**Density and mean nearest-neighbour distance of crystals that contain lanthanum**

Here are 15 crystals that contain lanthanum together with their density and mean nearest-neighbour distance. These values are calculated, not measured: the method is MACE-MPA-0, and the program is MACE. Unlike the other columns, the mean atomic mass was not calculated with the method above but worked out from the formula.

| crystal | density (g/cm³) | mean atomic mass (u) | mean nearest-neighbour distance (Å) |
|---|---|---|---|
| LaPbBi2 (P4/mmm) | 10.038 | 191 | 3.50 |
| La4Rh3 (I-43d) | 7.859 | 123 | 2.86 |
| LaInRh2Bi (I4mm) | 9.453 | 134 | 2.82 |
| La3Y3TaNbS14 (P1) | 4.447 | 64 | 2.57 |
| La2AlGaNi8 (P-6m2) | 7.797 | 70 | 2.53 |
| La4Pt3O10 (I4/mmm) | 9.070 | 77 | 2.18 |
| SrLaNb2O6 (I-42m) | 6.302 | 51 | 2.17 |
| La2ScTiO6 (Fm-3m) | 6.051 | 47 | 2.14 |
| LaYAu2O4 (P-6m2) | 7.782 | 86 | 2.12 |
| KLaCr2O6 (P4/mmm) | 5.281 | 38 | 2.10 |
| NaCa2LaTi4O12 (P-42m) | 4.453 | 31 | 2.07 |
| LaYTi2O6 (P-3m1) | 5.140 | 42 | 2.05 |
| LaTaO4 (P2/c) | 7.548 | 64 | 2.02 |
| LaB5P (P4mm) | 4.466 | 32 | 1.88 |
| LaTaGe2O8 (I-4m2) | 6.319 | 49 | 1.86 |

Reading down the density column, LaPbBi2 has the highest value at 10.038 g/cm³, and La3Y3TaNbS14 has the lowest at 4.447 g/cm³. Now compare density with mean atomic mass. On the whole, the crystals with a higher density are also the ones whose mean atomic mass is higher. An exception appears with KLaCr2O6 and La3Y3TaNbS14. Although KLaCr2O6 has the higher density (5.281 g/cm³ against 4.447 g/cm³), its mean atomic mass of 38 u is lower than the 64 u of La3Y3TaNbS14. Why is La3Y3TaNbS14 less dense than KLaCr2O6 when its atoms are heavier? Its volume per atom of 23.869 Å³ is enough larger than the 11.886 Å³ of KLaCr2O6 to outweigh the extra mass. The 3 crystals that contain titanium have a mean density of 5.215 g/cm³. For the others, the mean is 7.197 g/cm³.